The table lists elastic constant C11, minimum optical phonon frequency and elastic constant C13 for 11 crystals of space group R3m, calculated with SevenNet-0 in SevenNet 0.13.0.

| crystal | C11 (GPa) | min. optical phonon at Γ (cm⁻¹) | C13 (GPa) |
|---|---|---|---|
| Si4GeC5 | 386.6 | 116 | 94.4 |
| ZrCrCN | 260.8 | 110 | 111.7 |
| HfVWC2 | 368.1 | 85 | 221.6 |
| Sc2AlGa2N5 | 368.9 | 81 | 111.9 |
| Li2Cd2PN | 76.0 | 75 | 45.5 |
| MnZnS2 | 94.3 | 72 | 45.4 |
| Mg2Cu2CO | 108.6 | 70 | 61.0 |
| CdPbSeS | 75.4 | 50 | 43.8 |
| Al4Sb3As | 79.8 | 43 | 36.9 |
| Ga2In3P5 | 97.0 | 41 | 40.3 |
| Ga5SbP2N2 | 83.1 | 27 | 45.9 |

The elastic constant C11 ranges from 75.4 GPa for CdPbSeS to 386.6 GPa for Si4GeC5. Crystals with a higher elastic constant C11 mostly have a higher elastic constant C13.

Not every pair follows this. For Ga2In3P5 the elastic constant C11 is 97.0 GPa, for Li2Cd2PN it is 76.0 GPa, yet the elastic constant C13 of Ga2In3P5, at 40.3 GPa, is lower than the 45.5 GPa of Li2Cd2PN. A further exception: Si4GeC5 has the higher elastic constant C11 (386.6 GPa against 368.1 GPa), yet its elastic constant C13 is lower than that of HfVWC2 (94.4 GPa against 221.6 GPa). HfVWC2 (elastic constant C11 368.1 GPa, elastic constant C13 221.6 GPa) and Sc2AlGa2N5 (elastic constant C11 368.9 GPa, elastic constant C13 111.9 GPa) match in elastic constant C11 but not in elastic constant C13.